## Change in volume per atom, distance to the site's neighbours and density of states near the Fermi level of point defects in crystals that contain niobium

For 12 point defects in crystals that contain niobium, the change in volume per atom, distance to the site's neighbours and density of states near the Fermi level listed here come from calculations with rev-vdW-DF2, carried out in CP2K.

```
crystal    crystal structure                      defect  change in volume (%)  mean distance to neighbours (Å)  DOS within 0.4 eV of the Fermi level (states/eV per atom)
Hf2TaNbC4               P2/m                       25% B                 2.589                            2.300                                                      0.260
NbGeC2                  P3m1                      25% Ta                -0.294                            2.064                                                      0.321
NbC                rock salt                     12.5% N                -0.368                            2.294                                                      0.339
NbSi2                 P6_222                     11.1% V                -1.399                            2.666                                                      0.342
Nb2AsP                  Imm2                    11.1% Si                 0.333                            2.603                                                      0.343
HfNbS4                 P-3m1                    6.25% Bi                 3.842                            3.003                                                      0.347
NbMoSe4                P-6m2  Ta-doped, cell of 24 atoms                 0.030                            2.594                                                      0.393
Ta3NbS8                 C2/m                     12.5% P                 0.402                            2.477                                                      0.441
NbS2                     R3m                    14.3% Sb                 3.933                            2.698                                                      0.455
Nb4AsP3                   C2                      25% Hf                 2.978                            2.621                                                      0.463
NbMoS4                 P-6m2                    6.25% Bi                 3.298                            2.965                                                      0.486
Hf3Nb2Al3           P6_3/mcm                    12.5% Sc                 0.871                            2.821                                                      0.772
```

NbGeC2 with 25% Ta has the smallest distance to the site's neighbours in the table (2.064 Å), and HfNbS4 with 6.25% Bi the largest (3.003 Å). Broadly speaking, a larger distance to the site's neighbours goes hand in hand with a higher density of states near the Fermi level in this table. NbSi2 with 11.1% V and Ta3NbS8 with 12.5% P go against the tendency: NbSi2 with 11.1% V has the larger distance to the site's neighbours of the two (2.666 Å against 2.477 Å), while its density of states near the Fermi level is lower (0.342 states/eV per atom against 0.441 states/eV per atom). Taken as a group, the 3 crystals that contain carbon reach an average distance to the site's neighbours of 2.219 Å, whereas the rest average 2.716 Å.